**Calculated band gaps of crystals of two elements**

For 13 crystals of two elements, band gaps were computed. The method was RPBE+D3, and the program was VASP. The table shows the results. These calculations start from structures relaxed with another method, PBEsol. The column for mean atomic mass is not a result of the calculations. It is taken from the formula.

| crystal | structure | band gap (eV) | mean atomic mass (u) |
|---|---|---|---|
| Si3N4 | I-43d | 4.18 | 20.0 |
| CeZn5 | P6/mmm | 0.00 | 77.8 |
| Si3As4 | P31c | 0.30 | 54.8 |
| BaPb | Cmcm | 0.00 | 172.3 |
| SiC | P6_3mc | 2.24 | 20.0 |
| SiO2 | rutile | 5.23 | 20.0 |
| CdTe | wurtzite | 0.93 | 120.0 |
| BaF2 | Pnma | 7.33 | 58.4 |
| Si3P4 | P31c | 0.81 | 29.7 |
| In3Au | C2/m | 0.00 | 135.4 |
| In3Au | I4/mmm | 0.00 | 135.4 |
| Si3Sb4 | P31c | 0.00 | 81.6 |
| ZnO | wurtzite | 0.88 | 40.7 |

- Where the mean atomic mass is higher, the band gap is mostly smaller.
- Compare CdTe and Si3As4. For CdTe, the mean atomic mass is 120.0 u, for Si3As4 it is 54.8 u. So the mean atomic mass of CdTe is higher. But the band gap of CdTe, 0.93 eV, is larger than that of Si3As4, 0.30 eV.
- BaF2 and SiC form a further exception. BaF2 has the higher mean atomic mass (58.4 u, with 20.0 u for SiC). Its band gap is nevertheless larger (7.33 eV, with 2.24 eV for SiC).
- The series Si3P4 0.81 eV, Si3As4 0.30 eV, Si3Sb4 0.00 eV replaces one element by the next one down its group. The band gap decreases at each step.

Calculated band gaps from RPBE+D3 usually fall short of measured band gaps.